# Table of effective electron mass, minimum optical phonon frequency and lattice parameter a for crystals of space group P-4m2 that contain nitrogen

The table lists 8 crystals of space group P-4m2 that contain nitrogen with their effective electron mass, minimum optical phonon frequency and lattice parameter a. We calculate all values with r2SCAN in VASP 6.6.1.

```
crystal,electron mass (mₑ),min. optical phonon at Γ (cm⁻¹),a (Å)
GaInN2,0.078,147.50,3.35
ScIn5N6,0.089,66.74,3.53
ScGa5N6,0.212,105.67,3.23
Al2Ga3InN6,0.232,96.93,3.21
B2PN,0.307,427.78,2.90
B2AsN,0.347,327.20,2.99
KMgScN2,0.423,55.89,3.91
ScAl5N6,0.567,127.78,3.14
```

As a rule, a larger lattice parameter a comes with a lower minimum optical phonon frequency. The rule is a tendency, not a law. An exception is GaInN2 against Al2Ga3InN6: GaInN2 has the larger lattice parameter a of the two (3.35 Å against 3.21 Å), yet its minimum optical phonon frequency of 147.50 cm⁻¹ is higher than that of Al2Ga3InN6 (96.93 cm⁻¹). The minimum optical phonon frequency of B2PN is 427.78 cm⁻¹. This is the highest value here. The lowest value belongs to KMgScN2, at 55.89 cm⁻¹. The 4 crystals that contain scandium have a mean minimum optical phonon frequency of 89.02 cm⁻¹. The others have a mean of 249.85 cm⁻¹.